The table covers 8 films that contain titanium. For each one it lists the density of states near the Fermi level and work function, as calculated in GPAW with r2SCAN. Keep in mind that the structures were not relaxed with the same method: the relaxation was done with LDA.

<table>
<tr><th>crystal</th><th>crystal structure</th><th>film</th><th>DOS within 0.2 eV of the Fermi level (states/eV per atom)</th><th>work function (eV)</th></tr>
<tr><td>TiAu4(110)</td><td>I4/m</td><td>13.6 Å</td><td>0.5</td><td>5.011</td></tr>
<tr><td>TiNbGa2(110)</td><td>Pmmm</td><td>11.4 Å</td><td>0.8</td><td>4.601</td></tr>
<tr><td>TiSiGe(010)</td><td>C2/c</td><td>8.3 Å</td><td>0.5</td><td>4.522</td></tr>
<tr><td>TiRu(110)</td><td>CsCl type</td><td>12.8 Å</td><td>0.6</td><td>4.520</td></tr>
<tr><td>YTi2Ga4(101)</td><td>I4/mmm</td><td>8.3 Å</td><td>0.7</td><td>4.456</td></tr>
<tr><td>TiAl2(001)</td><td>–</td><td>12 Å, Al at the surface</td><td>0.4</td><td>4.343</td></tr>
<tr><td>Ti2Al3Ge(001)</td><td>–</td><td>12 Å, Ge at the surface</td><td>0.5</td><td>3.844</td></tr>
<tr><td>TiS(11-20)</td><td>WC type</td><td>11.2 Å</td><td>0.6</td><td>3.490</td></tr>
</table>

The work function and the density of states near the Fermi level of these crystals do not follow each other in any clear way.